# Electronic permittivity and band gap in a set of crystals that contain oxygen

The table below lists the electronic permittivity and band gap of 9 crystals that contain oxygen, as calculated with r2SCAN in the unnamed code.

| crystal | structure | electronic relative permittivity | band gap (eV) |
|---|---|---|---|
| Ba2TaAsO6 | Fm-3m | 5.7 | 2.6 |
| ScTaO4 | Cmc2_1 | 4.5 | 4.2 |
| GaIn3O6 | R3 | 4.4 | 2.0 |
| Sr2NbGaO6 | Fm-3m | 4.4 | 3.8 |
| ZnGeO3 | R-3 | 4.0 | 3.2 |
| Ba2SnO4 | I4/mmm | 4.0 | 3.5 |
| Sr4SnPbO8 | C2/m | 3.9 | 2.6 |
| SiGeSn2O8 | I-4m2 | 3.8 | 2.5 |
| Ba3Nb2O8 | R-3m | 3.6 | 5.3 |

The extremes of the electronic permittivity in this set are Ba2TaAsO6, at 5.7, and Ba3Nb2O8, at 3.6, the former being the highest and the latter the lowest. Within this set, the electronic permittivity does not follow the band gap in any recognizable way.